I used VASP with SCAN+rVV10 to calculate the minimum direct gap and ionisation energy of 6 films that contain nitrogen, and the table lists the results. All structures had first been relaxed using HSE06.

| crystal | crystal structure | film | minimum direct gap (eV) | ionisation energy (eV) |
|---|---|---|---|---|
| MgCN2(11-20) | P6_3/mmc | 8.1 Å | 3.607 | 5.4 |
| ZrZnN2(11-20) | P3m1 | 9.8 Å | 2.629 | 4.6 |
| Mg3BN3(110) | P4/mmm | 4.4 Å | 1.687 | 4.4 |
| CdSiN2(010) | Pna2_1 | 13.3 Å | 2.111 | 5.8 |
| AlBN2(11-20) | R3m | 5.7 Å | 3.268 | 5.5 |
| TaZn2N3(100) | Cmc2_1 | 14.6 Å | 2.810 | 5.7 |

Of the crystals in the table, MgCN2(11-20) has the largest minimum direct gap (3.607 eV) and Mg3BN3(110) the smallest (1.687 eV). I find no clear connection between the minimum direct gap and the ionisation energy of these crystals.